For 10 crystals of two elements, the Young's modulus and longitudinal speed of sound were calculated with PET-MAD-S 1.6, using UPET 0.3.1, and the results are collected in the following table.

```
crystal               Young's modulus (GPa)  longitudinal speed of sound (km/s)
VN (WC type)                            604                               10.11
WGe2 (I4/mmm)                           327                                5.42
AlPd (CsCl type)                        147                                5.34
RuSn2 (I4/mcm)                          136                                4.34
Si3Ge5 (P-43m)                          112                                5.63
ZrV2 (cubic Laves)                       82                                4.79
In2Au (antifluorite)                     42                                2.89
CdSb2 (Pna2_1)                           41                                3.28
LiPb (CsCl type)                         28                                2.48
AgS (zinc blende)                        20                                3.89
```

VN shows the highest Young's modulus in the table (604 GPa), while the lowest belongs to AgS (20 GPa). On the whole, the crystals with the higher Young's modulus are also those with the higher longitudinal speed of sound. Not every pair follows this pattern. For AlPd the Young's modulus is 147 GPa and for Si3Ge5 it is 112 GPa, so AlPd has the higher Young's modulus, yet the longitudinal speed of sound of AlPd, 5.34 km/s, is lower than the 5.63 km/s of Si3Ge5.